This table lists the volume per atom and Debye temperature of 11 crystals that contain lanthanum, which I calculated with PBEsol in the unnamed code. The mean atomic mass is not a result of the calculations. It follows directly from each formula.

| crystal | structure | volume per atom (Å³) | elastic Debye temperature (K) | mean atomic mass (u) |
|---|---|---|---|---|
| LaIrGe | I4_1md | 22.1 | 179.7 | 134.6 |
| LaBr2Cl | Pm | 28.7 | 203.5 | 83.5 |
| LaYAl6 | P-6m2 | 20.4 | 403.1 | 48.7 |
| LaMg | CsCl type | 29.8 | 232.9 | 81.6 |
| LaPdSb2 | P4/nmm | 24.8 | 224.9 | 122.2 |
| LaVMo2 | P2/m | 19.0 | 222.1 | 95.4 |
| La5As4P | Immm | 28.1 | 289.1 | 102.5 |
| LaSc7 | P-6m2 | 24.9 | 306.4 | 56.7 |
| LaAg2 | P6/mmm | 23.3 | 179.6 | 118.2 |
| La2Ni2Sn | P4/mbm | 21.5 | 237.9 | 102.8 |
| La4SeS3 | Pm-3m | 25.2 | 299.9 | 91.3 |

On the whole, a higher mean atomic mass goes with a lower Debye temperature in this table. Compare La2Ni2Sn with LaBr2Cl. With 102.8 u against 83.5 u, La2Ni2Sn has a higher mean atomic mass, yet its Debye temperature of 237.9 K is higher than the 203.5 K of LaBr2Cl. La5As4P and LaMg also go against the tendency. La5As4P has the higher mean atomic mass (102.5 u against 81.6 u), yet its Debye temperature of 289.1 K is higher than that of LaMg, which is 232.9 K. The Debye temperature ranges from 179.6 K for LaAg2 up to 403.1 K for LaYAl6.